Computed Fermi velocities across crystals that contain gold

This table collects 13 crystals that contain gold. Their Fermi velocities were calculated with FLEUR at the revPBE level. Structure relaxation was done in an earlier step, using PBEsol. The mean atomic mass is not a calculated result. It follows directly from the formula.

| crystal | structure | mean atomic mass (u) | mean Fermi velocity (×10⁵ m/s) |
|---|---|---|---|
| Al2Au | antifluorite | 83.6 | 10.892 |
| MnAlFeAu | F-43m | 83.7 | 4.895 |
| AlCu2Au | Pmmm | 87.8 | 9.494 |
| Ga2Au | antifluorite | 112.1 | 11.185 |
| ZnAu | CsCl type | 131.2 | 15.251 |
| LiAu3 | Cu3Au type | 149.5 | 8.204 |
| AuPd | R-3m | 151.7 | 5.163 |
| CdAu | CsCl type | 154.7 | 15.362 |
| AgAu2Sn | F-43m | 155.1 | 9.418 |
| GaAu3 | Cu3Au type | 165.2 | 9.289 |
| AgAu2 | I4/mmm | 167.3 | 11.030 |
| LaAu | Cmcm | 167.9 | 4.296 |
| AuHg3 | Cu3Au type | 199.7 | 10.009 |

Of all entries, LaAu has the lowest Fermi velocity and CdAu the highest, at 4.296 ×10⁵ m/s and 15.362 ×10⁵ m/s respectively. The mean atomic mass does not follow the Fermi velocity in any obvious pattern within this set.